# Calculated mean nearest-neighbour distance, Debye temperature and density of crystals that contain sulfur

I calculated the mean nearest-neighbour distance, Debye temperature and density of 13 crystals that contain sulfur with PBE, using GPAW 26.7.0, and the values are collected below.

```
crystal,structure,mean nearest-neighbour distance (Å),elastic Debye temperature (K),density (g/cm³)
SiGeS4,I-4,2.17,280,2.6
NaAgS,Pnma,2.58,183,3.7
LiBS2,I-42d,2.07,555,2.3
Cd2Hg2SeS3,Pmm2,2.59,179,6.1
CdZnS2,Pmc2_1,2.41,272,4.4
KTaAg2S4,I-42m,2.48,142,4.5
Y4P2Se2S,P-42m,2.73,155,3.6
NaLi2AgS2,P-4m2,2.64,280,3.1
Li2TiCu2S4,Cm,2.33,338,3.1
Pb4Se3S,Pm-3m,3.08,200,7.8
Mg2SeS,P-4m2,2.51,296,2.7
Hg4TeS3,P-43m,2.65,149,7.3
Zn2SO,P-4m2,2.12,366,4.7
```

- Of all entries, LiBS2 shows the highest Debye temperature, at 555 K, while the lowest Debye temperature belongs to KTaAg2S4, at 142 K.
- Broadly, the mean nearest-neighbour distance falls as the Debye temperature rises across the table, though not in every case.
- One exception is Pb4Se3S: its Debye temperature is higher than that of KTaAg2S4 (200 K against 142 K), yet its mean nearest-neighbour distance is larger (3.08 Å against 2.48 Å).
- For the 3 crystals that contain lithium, the Debye temperature averages 391 K, while the others average 222 K.

Some of these crystals exist only on paper, and calculations like these do not tell whether all of them can be made.